## Films with (001) faces: band gap and electron affinity

For 14 films with (001) faces, band gap and electron affinity were calculated with PBE, using GPAW. The table gives the results. All crystals were relaxed with PBEsol first.

```
crystal          crystal structure                     film  band gap (eV)  electron affinity (eV)
RbSO2F(001)                 P2_1/m                   20.4 Å          4.048                   1.988
BaLaScHfO6(001)                  –   9 Å, Sc at the surface          3.648                   2.168
Zr3Hf2O10(001)                   –   8 Å, Hf at the surface          3.054                   2.276
Sc2InN3(001)                     –  10 Å, Sc at the surface          0.682                   3.031
MgGeO3(001)                   C2/c                    5.1 Å          2.858                   3.503
Li3Cu2I5(001)                    –  15 Å, Cu at the surface          0.435                   3.869
Si5Se2O8(001)                    –   9 Å, Se at the surface          2.419                   4.038
YGaO3(001)                    C2/m                    6.0 Å          2.236                   4.130
ZnO(001)                 rock salt                    4.3 Å          0.845                   4.326
AgCl(001)                rock salt                   10.9 Å          1.079                   4.333
LiInO2(001)               I4_1/amd                    4.6 Å          0.753                   4.524
Os3Se4S2(001)                    –    9 Å, S at the surface          0.272                   4.643
AgP2(001)                   P2_1/c                   14.2 Å          0.236                   4.935
GeSnO4(001)                P-42_1m                   18.3 Å          0.151                   5.647
```

The electron affinity ranges from 1.988 eV for RbSO2F(001) to 5.647 eV for GeSnO4(001). Mostly, the band gap is smaller in crystals whose electron affinity is larger. YGaO3(001) and Sc2InN3(001) go against this. YGaO3(001) has the larger electron affinity (4.130 eV against 3.031 eV), yet its band gap is larger: 2.236 eV against 0.682 eV.